We calculate the band gaps of 9 crystals of space group P2_1/m that contain oxygen with PBEsol in GPAW 26.7.0 and collect the values in the table below. We take the crystal structures from an earlier relaxation with PBE. We obtain the mean atomic mass from the formula, not from the calculations.

```
crystal  band gap (eV)  mean atomic mass (u)
LiV2O4           0.000                  24.7
HfNbO4           0.000                  55.9
WMoO6            0.000                  47.0
ReMoO6           0.000                  47.3
TaNbO5           1.798                  50.6
HfSnO4           2.596                  60.2
HfTiO4           3.147                  48.4
ZrHfO4           4.182                  55.6
BaCNClO          5.242                  43.0
```

HfNbO4 and ZrHfO4 match closely in mean atomic mass, 55.9 u against 55.6 u, but not in band gap, 0.000 eV against 4.182 eV. Knowing the mean atomic mass tells us little about the band gap here.